The density, volume per atom, Fermi velocity and density of states near the Fermi level listed here for 6 crystals of space group Immm are calculated values (r2SCAN, VASP).

```
crystal  density (g/cm³)  volume per atom (Å³)  mean Fermi velocity (×10⁵ m/s)  DOS within 0.2 eV of the Fermi level (states/eV per atom)
NiIr2              18.71                 13.11                            3.77                                                      1.074
TiGe2               6.69                 15.98                            6.07                                                      0.518
AgW3               16.86                 16.23                            4.26                                                      0.620
Ta2AlGe            11.56                 16.58                            5.84                                                      0.428
Zr2SiGe             6.23                 18.86                            4.72                                                      0.360
LiSi                1.52                 19.10                            6.78                                                      0.162
```

Sorting by volume per atom roughly reverses the order by density of states near the Fermi level, with lower densities of states near the Fermi level mostly among crystals of larger volume per atom. The tendency fails for AgW3 compared with TiGe2. Its volume per atom is larger (16.23 Å³ against 15.98 Å³), but its density of states near the Fermi level is higher (0.620 states/eV per atom against 0.518 states/eV per atom). Of all entries, LiSi reaches the largest volume per atom, 19.10 Å³, while NiIr2 has the smallest volume per atom, 13.11 Å³.